**Results for crystals that contain tellurium: density, mean nearest-neighbour distance and effective hole mass**

Here we collect density, mean nearest-neighbour distance and effective hole mass of 17 crystals that contain tellurium, each value calculated with r2SCAN using VASP.

```
crystal          structure  density (g/cm³)  mean nearest-neighbour distance (Å)  hole mass (mₑ)
PbTeO3              P2_1/m            7.191                                2.001           1.938
Ag2HgSiTe3O             Cm            6.178                                2.290           0.385
Al2Ag2TeSe3             C2            5.060                                2.492           0.423
MgMnTeSe              Pmm2            4.107                                2.610           0.884
ZnAg2SiTe4             I-4            5.702                                2.617           0.237
Mg2Zn2Cd4Te5Se3         Pm            5.109                                2.634           0.311
Cd4Te2SeS            P-42m            5.461                                2.658           0.229
Cd4Te2SeS             P3m1            5.449                                2.680           0.258
In2Ag2Te3Se             C2            5.798                                2.703           0.150
Cd2TeSe               P3m1            5.591                                2.706           0.235
AlAgHg2Te4           I-42m            6.573                                2.711           0.133
MgPbTeSe              P3m1            4.952                                2.723           0.496
Mg3Te2Se              C222            4.076                                2.727           0.544
MgZnCd3Te5              Cm            5.278                                2.750           0.265
MgMn3Te4             P-43m            4.431                                2.767           0.294
CsPt2Te3              R-3m            7.398                                2.797           0.789
Sr2CaTe3             P-3m1            4.596                                3.284           0.371
```

In this table the effective hole mass and the density show no clear relation. The effective hole mass is largest for PbTeO3 (1.938 mₑ) and smallest for AlAgHg2Te4 (0.133 mₑ).